Below are mean nearest-neighbour distance and surface energy for 6 films with (001) faces. They come from calculations with SevenNet-0, carried out in SevenNet 0.13.0.

| crystal | crystal structure | film | mean nearest-neighbour distance (Å) | surface energy (J/m²) |
|---|---|---|---|---|
| RuGe(001) | P2_13 | 4.8 Å | 2.432 | 1.01 |
| RuS2(001) | Pa-3 | 8.4 Å | 2.228 | 0.49 |
| ZrRuP(001) | Pnma | 7.3 Å | 2.460 | 1.62 |
| Pd(001) | Fd-3m | 8.4 Å | 2.623 | 1.51 |
| CdO(001) | rock salt | 4.7 Å | 2.373 | 0.52 |
| PdSb2(001) | Pa-3 | 6.6 Å | 2.659 | 0.34 |

Sorting by surface energy does not bring the mean nearest-neighbour distances into any recognisable order. PdSb2(001) has the largest mean nearest-neighbour distance here, at 2.659 Å, and RuS2(001) the smallest, at 2.228 Å.